Listed below are 7 crystals with the rock-salt structure with their minimum direct gaps, as calculated with MS2 in GPAW. Structural relaxation had been carried out earlier with a different method, PBEsol. The mean atomic mass listed for each crystal followed from its formula and was not computed.

```
crystal  minimum direct gap (eV)  mean atomic mass (u)
PbS                          0.3                119.63
TlBr                         2.1                142.14
SrO                          3.7                 51.81
CsCl                         5.7                 84.18
KF                           6.7                 29.05
NaF                          6.7                 20.99
LiF                          9.6                 12.97
```

Crystals with a higher mean atomic mass tended to have a smaller minimum direct gap. Not every crystal followed this tendency. TlBr, with a mean atomic mass of 142.14 u, had a higher mean atomic mass than PbS (119.63 u), yet its minimum direct gap of 2.1 eV was larger than the 0.3 eV of PbS.